Calculated formation energy and maximum zone-centre phonon frequency without LO shift of crystals that contain phosphorus

For 14 crystals that contain phosphorus, this entry gives formation energy and maximum zone-centre phonon frequency without LO shift as obtained from LDA calculations in GPAW 26.7.0.

| crystal | structure | formation energy (eV/atom) | max. phonon at Γ, no LO shift (cm⁻¹) |
|---|---|---|---|
| In2AsP | Pmn2_1 | -0.22 | 325 |
| Cu3PSe4 | P-43m | -0.12 | 314 |
| InBPN | P-6m2 | 0.29 | 783 |
| GaP | zinc blende | -0.39 | 373 |
| Ga3As2P | I-4m2 | -0.33 | 363 |
| GaBP2 | R3m | -0.14 | 732 |
| Al4AsP3 | Amm2 | -0.57 | 433 |
| Al2AsP | Pmn2_1 | -0.53 | 433 |
| AlInAsP | R3m | -0.34 | 387 |
| TiCoP | half-Heusler | -1.17 | 350 |
| TaNbP2 | Imm2 | -1.09 | 406 |
| In3As2P | Imm2 | -0.22 | 315 |
| Ga2SbP | P-4m2 | -0.20 | 338 |
| GaAlP2 | P-4m2 | -0.50 | 441 |

In this set the formation energy is highest for InBPN (0.29 eV/atom) and lowest for TiCoP (-1.17 eV/atom). No clear relation between formation energy and maximum zone-centre phonon frequency without LO shift appears in this table. The 4 crystals that contain indium have a mean formation energy of -0.12 eV/atom. The others average -0.50 eV/atom.